## Calculated net spin moment per atom and band gap of crystals that contain rhenium

We report calculated net spin moment per atom and band gap for 11 crystals that contain rhenium. Calculations used r2SCAN in VASP. Input structures were relaxed with PBE in a separate step. The mean atomic masses listed are formula-based values, not calculation results.

```
crystal,structure,mean atomic mass (u),net moment per atom (μB),band gap (eV)
FePt2Re,Pmmm,158.1,0.00,0.00
Fe8ReW3,P3m1,98.7,1.61,0.00
K2ReCl2F4,P4/mmm,45.7,0.40,0.00
TaReSb2O8,I-4,61.6,0.01,0.00
BaSrMgReO6,F-43m,53.1,0.10,0.00
CoRe2Si,F-43m,114.9,0.53,0.00
K2ReI4Cl2,I4/mmm,93.7,0.33,1.31
K2ReI6,Fm-3m,114.0,0.33,1.32
K2ReI3Cl3,Fmm2,83.5,0.33,1.47
K2ReICl5,I4mm,63.2,0.33,1.70
K2ReCl6,Fm-3m,53.0,0.33,1.78
```

Mean atomic mass varies independently of net spin moment per atom across the listed crystals, as far as the table shows.